Computed effective electron mass and minimum direct gap for crystals of two elements

For 8 crystals of two elements, the effective electron mass and minimum direct gap given below were calculated with r2SCAN in GPAW 26.7.0. Structural relaxation preceded these calculations and used PBEsol.

| crystal | structure | electron mass (mₑ) | minimum direct gap (eV) |
|---|---|---|---|
| OsP2 | Pnnm | 0.709 | 1.30 |
| PbF2 | P4_12_12 | 0.708 | 4.76 |
| CaI2 | Pnnm | 0.637 | 3.90 |
| TiO2 | I4_1/amd | 0.623 | 2.90 |
| CaF2 | Pnnm | 0.602 | 7.62 |
| SiO2 | C222_1 | 0.555 | 6.29 |
| HgF2 | fluorite | 0.319 | 1.68 |
| Al2Se3 | Cc | 0.225 | 2.53 |

The smallest effective electron mass, 0.225 mₑ, belongs to Al2Se3, and the largest, 0.709 mₑ, to OsP2. Ranked by effective electron mass, the crystals show no orderly sequence in minimum direct gap. The effective electron mass is 0.709 mₑ for OsP2 and 0.708 mₑ for PbF2, nearly equal, whereas the minimum direct gap is clearly different at 1.30 eV and 4.76 eV respectively.